This entry covers 6 crystals of the CdI2 type that contain tellurium. Their density of states near the Fermi level and Fermi velocity were calculated with LDA, using FLEUR. r2SCAN+D3(BJ) was used for the preceding structure relaxation. The mean atomic mass is given for reference. It follows from the formula alone.

| crystal | DOS within 0.2 eV of the Fermi level (states/eV per atom) | mean Fermi velocity (×10⁵ m/s) | mean atomic mass (u) |
|---|---|---|---|
| HfTe2 | 0.3 | 4.280 | 144.56 |
| ZrTe2 | 0.3 | 4.404 | 115.47 |
| PtTe2 | 0.4 | 5.631 | 150.09 |
| TiTe2 | 0.5 | 3.999 | 101.02 |
| SnTe2 | 0.6 | 8.400 | 124.64 |
| VTe2 | 0.9 | 2.526 | 102.05 |

Sorting by mean atomic mass roughly sorts by Fermi velocity in the same direction. The match is not exact. HfTe2 has a higher mean atomic mass than ZrTe2, at 144.56 u against 115.47 u. Yet its Fermi velocity is lower, at 4.280 ×10⁵ m/s against 4.404 ×10⁵ m/s. Along TiTe2 3.999 ×10⁵ m/s, ZrTe2 4.404 ×10⁵ m/s, HfTe2 4.280 ×10⁵ m/s, only one element changes, each time to the next one down its group. The Fermi velocity goes up at some steps and down at others.